Results for films that contain aluminium: density of states near the Fermi level and work function

We calculate density of states near the Fermi level and work function for 8 films that contain aluminium with r2SCAN, running the unnamed code, and list the results below. Before these calculations, another method, PBEsol, relaxes the crystal structures.

| crystal | crystal structure | film | DOS within 0.2 eV of the Fermi level (states/eV per atom) | work function (eV) |
|---|---|---|---|---|
| AlCu(100) | C2/m | 18.7 Å | 0.2 | 3.9 |
| Al3Cu4(11-20) | R-3m | 4.0 Å | 0.3 | 4.4 |
| Al3Cu2(010) | C2/m | 4.4 Å | 0.4 | 4.1 |
| Al5Cu3Ru2(110) | C2/m | 15.9 Å | 0.4 | 4.5 |
| Al5NiCu2Ag2(010) | Cm | 4.1 Å | 0.6 | 4.5 |
| NbAl2Ni(100) | I-4m2 | 5.7 Å | 0.6 | 4.3 |
| AlCo(110) | CsCl type | 6.0 Å | 0.7 | 4.9 |
| AlGaNi4Re2(100) | C2/m | 10.6 Å | 1.1 | 4.8 |

The density of states near the Fermi level is highest for AlGaNi4Re2(100) (1.1 states/eV per atom) and lowest for AlCu(100) (0.2 states/eV per atom). We see a general tendency for a larger work function to go with a higher density of states near the Fermi level. Compare Al5Cu3Ru2(110) with NbAl2Ni(100): the work function of Al5Cu3Ru2(110) is larger (4.5 eV against 4.3 eV), and still its density of states near the Fermi level is lower, at 0.4 states/eV per atom against 0.6 states/eV per atom.